Crystals of space group Pmm2: density and volume per atom

For 17 crystals of space group Pmm2, the density and volume per atom were calculated with PET-OMat-S, using UPET, and are collected in the table that follows. Unlike the other columns, the mean atomic mass is not calculated but obtained from the formula of each crystal.

```
crystal,density (g/cm³),mean atomic mass (u),volume per atom (Å³)
FeCo3Ni3Ru,9.3,63.7,11.352
Nb4C3N,7.5,52.7,11.598
ZrHf2Ga,10.3,129.5,20.804
FeRuBi2O6,7.6,67.1,14.674
YZr2Hf,7.5,112.5,24.891
HgSnTeSe,7.2,131.5,30.248
Sn2SeS,5.4,87.1,26.792
In3AsP2,4.8,80.2,27.476
TaNbAsP,9.3,94.9,16.881
Hf4TiTa3Si8,9.4,95.6,16.838
MgInB2C2,4.3,30.8,11.959
Ni2Cu3AgSn2,9.2,81.7,14.677
Zr2HfTiSi4,6.2,65.1,17.316
Ta2O5,8.2,63.1,12.789
ZrTiPb2O6,7.5,64.9,14.348
Al5CoNi2Ru,5.1,45.8,15.045
Pb6Te3Se2S,7.7,151.3,32.430
```

A larger volume per atom is generally accompanied by a higher mean atomic mass in this table. Consider, as a counterexample, In3AsP2 and Hf4TiTa3Si8. The volume per atom is 27.476 Å³ for In3AsP2 and 16.838 Å³ for Hf4TiTa3Si8, whereas the mean atomic mass is 80.2 u and 95.6 u, so the mean atomic mass of In3AsP2 is lower despite its larger volume per atom. The volume per atom is largest for Pb6Te3Se2S, which reaches 32.430 Å³, and smallest for FeCo3Ni3Ru, which has 11.352 Å³.